Crystals that contain nitrogen, density and mean nearest-neighbour distance

This entry collects density and mean nearest-neighbour distance of 10 crystals that contain nitrogen. We calculated everything with r2SCAN, using the unnamed code. The column for mean atomic mass is just taken from the formula, no calculation involved.

| crystal | density (g/cm³) | mean atomic mass (u) | mean nearest-neighbour distance (Å) |
|---|---|---|---|
| Ta2VRu2N5 (P-6m2) | 11.156 | 69 | 2.1011 |
| TaMoCN (Pmm2) | 11.877 | 76 | 2.2063 |
| Ag2HN (R3m) | 7.225 | 58 | 1.6567 |
| SiGe5N8 (Pm) | 4.980 | 36 | 1.8034 |
| BC2N (Pmm2) | 3.455 | 12 | 1.5467 |
| Ta2CN (P-6m2) | 14.511 | 97 | 2.2374 |
| Si2Ge3SnN8 (Pm) | 4.850 | 36 | 1.7935 |
| Cr6Cu2CN (Fm-3m) | 7.179 | 47 | 2.0386 |
| HfNbCN (P2/m) | 10.747 | 74 | 2.2441 |
| ScHf3N4 (Pm-3m) | 11.495 | 80 | 2.2567 |

The mean nearest-neighbour distance of ScHf3N4 is largest in the table at 2.2567 Å, while that of BC2N is smallest at 1.5467 Å. Roughly speaking, mean nearest-neighbour distance follows mean atomic mass: a higher mean atomic mass mostly goes with a larger mean nearest-neighbour distance. Ag2HN and SiGe5N8 don't fit this. The mean atomic mass of Ag2HN is higher (58 u vs. 36 u), but its mean nearest-neighbour distance of 1.6567 Å is smaller than the 1.8034 Å of SiGe5N8.